For 10 crystals that contain iron, the degree of spin polarisation near the Fermi level, formation energy, net spin moment per atom and density of states near the Fermi level were calculated with revTPSS in VASP 6.6.1, and the results are collected below.

<table>
<tr><th>crystal</th><th>structure</th><th>degree of spin polarisation (%)</th><th>formation energy (eV/atom)</th><th>net moment per atom (μB)</th><th>DOS within 0.2 eV of the Fermi level (states/eV per atom)</th></tr>
<tr><td>FeNi</td><td>CsCl type</td><td>78.80</td><td>0.0903</td><td>1.8</td><td>1.397</td></tr>
<tr><td>FePt</td><td>CsCl type</td><td>79.25</td><td>−0.0483</td><td>1.7</td><td>1.193</td></tr>
<tr><td>GaFe2Co</td><td>F-43m</td><td>37.86</td><td>−0.2054</td><td>1.3</td><td>0.822</td></tr>
<tr><td>Fe3As</td><td>Cu3Au type</td><td>24.22</td><td>−0.0684</td><td>2.0</td><td>0.715</td></tr>
<tr><td>FeRe2SnC</td><td>P4/mmm</td><td>22.88</td><td>0.2510</td><td>0.3</td><td>0.698</td></tr>
<tr><td>Fe2CoSn</td><td>F-43m</td><td>25.88</td><td>−0.0765</td><td>1.3</td><td>0.682</td></tr>
<tr><td>Fe3Co2Pt</td><td>P4/mmm</td><td>55.35</td><td>−0.0993</td><td>2.1</td><td>0.676</td></tr>
<tr><td>Fe3As</td><td>Pm-3n</td><td>43.32</td><td>−0.1050</td><td>1.8</td><td>0.625</td></tr>
<tr><td>Fe2CoGe</td><td>F-43m</td><td>30.93</td><td>−0.2571</td><td>1.3</td><td>0.444</td></tr>
<tr><td>Fe2CoSi</td><td>F-43m</td><td>68.50</td><td>−0.4593</td><td>1.2</td><td>0.342</td></tr>
</table>

The density of states near the Fermi level and the formation energy largely go together: a higher density of states near the Fermi level usually comes with a higher formation energy. GaFe2Co and Fe2CoSn provide a counterexample. The density of states near the Fermi level of GaFe2Co is higher (0.822 states/eV per atom against 0.682 states/eV per atom), but the formation energy of GaFe2Co is lower (−0.2054 eV/atom against −0.0765 eV/atom). Among the crystals, 5 contain cobalt. Their formation energy averages −0.2195 eV/atom, while that of the others averages 0.0239 eV/atom. Going down the group in the series Fe2CoSi −0.4593 eV/atom, Fe2CoGe −0.2571 eV/atom, Fe2CoSn −0.0765 eV/atom, the formation energy increases steadily.